# Maximum atomic spin moment and band gap on the k-point mesh across crystals of space group P321

Below are calculated values of the maximum atomic spin moment and band gap on the k-point mesh for 13 crystals of space group P321. The method throughout was r2SCAN, run in VASP 6.6.1. These runs used structures relaxed previously with PBE+U. Zero stands for any gap under 0.1 eV. The mean atomic mass is not a calculated result. It follows directly from the formula.

\begin{tabular}{lrrr}
\hline
crystal & max. spin moment of an atom (μB) & gap on the k-point mesh (eV) & mean atomic mass (u) \\
\hline
La3HfMn5O14 & 4.1 & 0.0 & 47.6 \\
LiMnInF6 & 4.6 & 2.4 & 32.3 \\
RbFeSe2O8 & 4.2 & 1.8 & 35.6 \\
Mn2Ge4Pb3O14 & 3.6 & 0.7 & 54.2 \\
MnFeAgF6 & 4.6 & 1.2 & 37.0 \\
VNiAgF6 & 1.9 & 1.1 & 36.8 \\
AlCoAgF6 & 2.8 & 1.9 & 34.2 \\
NaCrAgF6 & 2.7 & 0.3 & 33.0 \\
Sr3MnGe5O14 & 4.5 & 1.0 & 39.3 \\
LiMnAlF6 & 4.7 & 4.3 & 22.5 \\
Sr3CoGe5O14 & 2.7 & 1.1 & 39.5 \\
ScCoAgF6 & 2.8 & 2.0 & 36.2 \\
LiMnGaF6 & 4.6 & 3.2 & 27.3 \\
\hline
\end{tabular}

Taken across the table, the crystals with the larger band gap on the k-point mesh mostly show the lower mean atomic mass. MnFeAgF6 goes against this: its band gap on the k-point mesh is larger than that of NaCrAgF6 (1.2 eV against 0.3 eV), yet its mean atomic mass is higher (37.0 u against 33.0 u). Band gap on the k-point mesh runs from 0.0 eV for La3HfMn5O14 up to 4.3 eV for LiMnAlF6.